**Point defects in crystals that contain molybdenum: gap between filled and empty levels and maximum shift of a host atom**

Each row of the table is one of 10 point defects in crystals that contain molybdenum. The columns give the gap between filled and empty levels and maximum shift of a host atom. These are results of PBE+D3(BJ) calculations in GPAW 26.7.0.

| crystal | crystal structure | defect | gap between filled and empty levels (eV) | max. shift of a host atom (Å) |
|---|---|---|---|---|
| WMoTeS3 | P3m1 | Te-on-S antisite (site 1 of 3), cell of 24 atoms | 0.4 | 0.1 |
| WMoSe4 | P-6m2 | W-on-Mo antisite, cell of 24 atoms | 0.8 | 0.0 |
| WMoO4 | P-6m2 | W vacancy, cell of 23 atoms | 0.0 | 0.1 |
| Mo2SeS3 | P3m1 | S-on-Se antisite, cell of 24 atoms | 0.7 | 0.0 |
| W3MoSe8 | P-6m2 | Cu interstitial, cell of 37 atoms | 0.0 | 0.2 |
| WMoTe2Se2 | P3m1 | Te-on-Se antisite (next to 3 Mo), cell of 24 atoms | 0.6 | 0.1 |
| Mo4Se7S | Pm | Se vacancy (site 2 of 7), cell of 23 atoms | 0.3 | 0.1 |
| WMo3TeS7 | P3m1 | H interstitial, cell of 37 atoms | 0.0 | 0.1 |
| W3MoS8 | Pmm2 | W vacancy (site 3 of 3), cell of 23 atoms | 0.0 | 0.1 |
| WMoTe2S2 | P3m1 | S vacancy (next to 3 W), cell of 23 atoms | 0.4 | 0.1 |

Compare the gap between filled and empty levels with the maximum shift of a host atom. Where the gap between filled and empty levels is larger, the maximum shift of a host atom tends to be smaller. Averaged over the 5 crystals that contain selenium, the gap between filled and empty levels is 0.5 eV. Averaged over the others, it is 0.2 eV.